Films with (010) faces: density of states near the Fermi level and mean nearest-neighbour distance

What we had here were 6 films with (010) faces, and for each of them we calculated the density of states near the Fermi level and mean nearest-neighbour distance with vdW-DF, using SIESTA.

| crystal | crystal structure | film | DOS within 0.2 eV of the Fermi level (states/eV per atom) | mean nearest-neighbour distance (Å) |
|---|---|---|---|---|
| TiCu2Mo(010) | Pmn2_1 | 9.6 Å | 0.9 | 2.5846 |
| WMo2(010) | – | 9 Å, Mo at the surface | 0.9 | 2.7141 |
| TaWMo(010) | – | 9 Å, Ta at the surface | 0.7 | 2.6989 |
| ReWMo(010) | – | 9 Å, Re at the surface | 1.0 | 2.6786 |
| LaAu(010) | Cmcm | 11.4 Å | 1.1 | 3.2188 |
| RuWMo(010) | – | 9 Å, Ru at the surface | 1.3 | 2.6395 |

We looked for a link between density of states near the Fermi level and mean nearest-neighbour distance and, for these crystals, did not find a clear one. RuWMo(010) stood out with the highest density of states near the Fermi level of the set, 1.3 states/eV per atom, and TaWMo(010) with the lowest density of states near the Fermi level, 0.7 states/eV per atom.